For each of 6 crystals of space group Fmm2, the table gives the effective hole mass, formation energy and minimum direct gap as calculated with PBE+D3(BJ) in VASP.

| crystal | hole mass (mₑ) | formation energy (eV/atom) | minimum direct gap (eV) |
|---|---|---|---|
| Cu2WSe2S2 | 0.70 | -0.34 | 1.36 |
| ZnAl2P2I2 | 0.66 | -0.39 | 1.38 |
| ScB6N7 | 1.08 | -1.08 | 2.52 |
| AlB4N5 | 1.28 | -0.70 | 2.97 |
| InB6N7 | 1.19 | -0.85 | 3.39 |
| AlB6N7 | 1.15 | -1.15 | 3.68 |

The highest formation energy in the table belongs to Cu2WSe2S2, at -0.34 eV/atom, and the lowest to AlB6N7, at -1.15 eV/atom. Where the formation energy is higher, the minimum direct gap is generally smaller. AlB4N5 is an exception: its formation energy is higher than that of ScB6N7 (-0.70 eV/atom against -1.08 eV/atom), yet its minimum direct gap is larger (2.97 eV against 2.52 eV).